**Calculated mean nearest-neighbour distance, minimum direct gap and formation energy of crystals of three elements**

The table below lists mean nearest-neighbour distance, minimum direct gap and formation energy for 12 crystals of three elements. All values were calculated with optB88-vdW in SIESTA.

| crystal | structure | mean nearest-neighbour distance (Å) | minimum direct gap (eV) | formation energy (eV/atom) |
|---|---|---|---|---|
| LaAlO3 | cubic perovskite | 2.068 | 3.7 | -3.67 |
| YVO4 | I4_1/amd | 1.821 | 2.8 | -3.39 |
| TaNbO5 | I4mm | 1.919 | 1.2 | -2.83 |
| Cd2SnO4 | Pbam | 2.177 | 0.3 | -1.52 |
| WMo3S8 | P-6m2 | 2.432 | 1.5 | -1.20 |
| InAlN2 | P3m1 | 1.998 | 0.6 | -0.88 |
| Zn2SeS | R3m | 2.399 | 1.4 | -0.83 |
| Zn4Se3S | R3m | 2.420 | 1.3 | -0.79 |
| Cd6Se5S | Cm | 2.650 | 0.5 | -0.65 |
| Sn4Se3S5 | Pm | 2.681 | 0.7 | -0.49 |
| Al4Sb3P | P-43m | 2.555 | 1.1 | -0.36 |
| GeSb4Te7 | P-3m1 | 3.069 | 0.2 | -0.14 |

In this set, the mean nearest-neighbour distance spans 1.821 Å (YVO4) to 3.069 Å (GeSb4Te7). Crystals with a larger mean nearest-neighbour distance tend to have a higher formation energy as well. The trend does not hold for LaAlO3 and TaNbO5. Although LaAlO3 has the larger mean nearest-neighbour distance (2.068 Å versus 1.919 Å), its formation energy of -3.67 eV/atom is lower than the -2.83 eV/atom of TaNbO5.